**Band gap on the k-point mesh and lattice parameter c across crystals of space group I422 that contain fluorine**

Calculations with PBE+U in VASP gave the band gap on the k-point mesh and lattice parameter c listed here. The table holds 17 crystals of space group I422 that contain fluorine. Zero stands for any gap under 0.1 eV.

```json
[
  {"crystal": "MgNi2F8", "gap on the k-point mesh (eV)": 1.5, "c (Å)": 9.73},
  {"crystal": "KTbCo2F8", "gap on the k-point mesh (eV)": 3.3, "c (Å)": 10.53},
  {"crystal": "NaLaCo2F8", "gap on the k-point mesh (eV)": 3.1, "c (Å)": 10.87},
  {"crystal": "MgCo2F8", "gap on the k-point mesh (eV)": 2.1, "c (Å)": 9.53},
  {"crystal": "CaNi2F8", "gap on the k-point mesh (eV)": 1.7, "c (Å)": 10.56},
  {"crystal": "NaLuCo2F8", "gap on the k-point mesh (eV)": 3.6, "c (Å)": 10.38},
  {"crystal": "LiLaMn2F8", "gap on the k-point mesh (eV)": 4.4, "c (Å)": 10.94},
  {"crystal": "LiYCo2F8", "gap on the k-point mesh (eV)": 3.7, "c (Å)": 10.43},
  {"crystal": "NaLuNi2F8", "gap on the k-point mesh (eV)": 4.3, "c (Å)": 10.33},
  {"crystal": "Fe2PbF8", "gap on the k-point mesh (eV)": 2.4, "c (Å)": 11.88},
  {"crystal": "MgMn2F8", "gap on the k-point mesh (eV)": 3.1, "c (Å)": 9.93},
  {"crystal": "NaNi2BiF8", "gap on the k-point mesh (eV)": 3.8, "c (Å)": 10.69},
  {"crystal": "KLuCo2F8", "gap on the k-point mesh (eV)": 3.3, "c (Å)": 10.32},
  {"crystal": "NaLaMn2F8", "gap on the k-point mesh (eV)": 4.2, "c (Å)": 11.09},
  {"crystal": "CaMn2F8", "gap on the k-point mesh (eV)": 3.3, "c (Å)": 10.76},
  {"crystal": "SrNi2F8", "gap on the k-point mesh (eV)": 1.8, "c (Å)": 11.28},
  {"crystal": "NaYNi2F8", "gap on the k-point mesh (eV)": 4.3, "c (Å)": 10.47}
]
```

Sorting by band gap on the k-point mesh gives no clear order in lattice parameter c. The two look unrelated in this set. Going down a group gives this series: MgNi2F8 1.5 eV, CaNi2F8 1.7 eV, SrNi2F8 1.8 eV. Each step increases the band gap on the k-point mesh.